Calculated bulk modulus and Debye temperature for crystals of space group Cm

The 9 crystals of space group Cm in the following table were each treated with MACE-MPA-0 in MACE, and the table shows the calculated bulk modulus and Debye temperature.

\begin{tabular}{lrr}
\hline
crystal & bulk modulus (GPa) & elastic Debye temperature (K) \\
\hline
Zr2Hf4C3N3 & 269.11 & 575.07 \\
YScAlInN4 & 153.25 & 536.68 \\
ScAl2InO6 & 154.75 & 527.14 \\
Ni7PdSi8 & 160.76 & 484.99 \\
Sc3GaIn2N6 & 124.27 & 431.52 \\
Ta4Nb2C3 & 276.29 & 405.54 \\
GeSn3C2 & 90.72 & 266.69 \\
Zr2Hf2SeS7 & 37.17 & 252.79 \\
GaIn3Sb4 & 42.04 & 194.89 \\
\hline
\end{tabular}

The bulk modulus and the Debye temperature broadly move together. A crystal with a higher bulk modulus will usually have a higher Debye temperature, though not always. The trend does not hold everywhere. Compare Ta4Nb2C3 and YScAlInN4, with a bulk modulus of 276.29 GPa and 153.25 GPa respectively. Although Ta4Nb2C3 has the higher bulk modulus, its Debye temperature of 405.54 K is lower than the 536.68 K found for YScAlInN4. Of the crystals in the table, Zr2Hf4C3N3 has the highest Debye temperature (575.07 K) and GaIn3Sb4 the lowest Debye temperature (194.89 K).